Calculations with rev-vdW-DF2 in VASP give the volume per atom and formation energy of 13 crystals that contain tin. The table collects the results. The mean atomic mass is not a result of the calculations. It follows directly from the formula.

```
crystal       structure  volume per atom (Å³)  mean atomic mass (u)  formation energy (eV/atom)
GeSnN2            P-6m2                15.857                 54.84                      0.6437
SrSn3O4              Cm                17.844                 63.47                     -1.6941
HfPt2SnS8          P2/m                20.634                 78.65                     -0.7632
SiSn3Se4S4        P-3m1                23.340                 69.03                     -0.3772
SnS2              Fd-3m                23.486                 60.94                     -0.5318
Sn3Se2S4           P3m1                24.098                 71.37                     -0.4450
ZrTi2Sn2Se10       C2/m                24.433                 80.94                     -0.8334
PtSn3Se8          P-3m1                24.681                 98.58                     -0.3464
ZnSnS2               Pm                24.790                 62.05                     -0.5728
Sn4Te2Se3S3          Pm                26.415                 88.59                     -0.3075
CdSn3Se4           P4mm                26.947                 98.05                     -0.2860
Sn2TeSe3           P3m1                27.430                100.32                     -0.1393
GeSnSb4Te5S3         Pm                29.038                100.90                     -0.1882
```

The volume per atom reaches its maximum for GeSnSb4Te5S3 and its minimum for GeSnN2. The two values are 29.038 Å³ and 15.857 Å³. A trend is visible. Crystals with a higher mean atomic mass mostly show a larger volume per atom. HfPt2SnS8 is an exception. Its mean atomic mass is higher than that of ZnSnS2 (78.65 u against 62.05 u). Yet its volume per atom, 20.634 Å³, is smaller than that of ZnSnS2, 24.790 Å³. The same holds for SrSn3O4 and SnS2. The mean atomic mass of SrSn3O4 is 63.47 u, and that of SnS2 is 60.94 u. Thus SrSn3O4 has the higher mean atomic mass. Its volume per atom of 17.844 Å³ is nevertheless smaller than the 23.486 Å³ of SnS2. Consider the 3 crystals that contain tellurium. Their mean volume per atom is 27.628 Å³. The remaining crystals average 22.611 Å³.